Calculated density of states near the Fermi level and work function of films that contain phosphorus

Calculations with PBEsol in VASP 6.6.1 gave the density of states near the Fermi level and work function of 15 films that contain phosphorus, which are collected in the table below. Before these calculations, the structures had been relaxed using PBE.

```
crystal,crystal structure,film,DOS within 0.2 eV of the Fermi level (states/eV per atom),work function (eV)
MnP(001),Pnma,11.7 Å,0.588,4.99
Ca2P(11-20),R-3m,14.6 Å,0.508,2.95
In2SbP(11-20),R-3m,6.0 Å,0.672,4.16
LaNi2P2(100),I4/mmm,8.0 Å,0.736,3.96
Mo5AsP4(10-10),–,"14 Å, As at the surface",0.528,4.67
CoWP(010),Pnma,5.6 Å,0.938,4.95
ZnSiAsP(11-20),R3m,9.7 Å,0.244,4.92
WP2(010),Cmc2_1,11.2 Å,0.391,4.93
TaNbAsP(010),Imm2,5.1 Å,0.997,4.50
ZrHfNiP(010),P2_1/m,3.6 Å,1.170,3.64
Nb2AsP(010),Imm2,6.9 Å,0.607,4.67
ScP(110),rock salt,11.3 Å,0.243,4.23
Cr3AsP2(001),–,"9 Å, As at the surface",0.784,4.89
Nb2BP(11-20),P6_3/mmc,8.4 Å,0.601,4.13
Li2AuP(0001),P6_3/mmc,11.7 Å,0.081,1.96
```

The density of states near the Fermi level ranged from 0.081 states/eV per atom for Li2AuP(0001) to 1.170 states/eV per atom for ZrHfNiP(010). No clear relation between the work function and the density of states near the Fermi level was apparent in this table. With almost the same work function (4.95 eV against 4.93 eV), CoWP(010) and WP2(010) still differed markedly in density of states near the Fermi level (0.938 states/eV per atom against 0.391 states/eV per atom).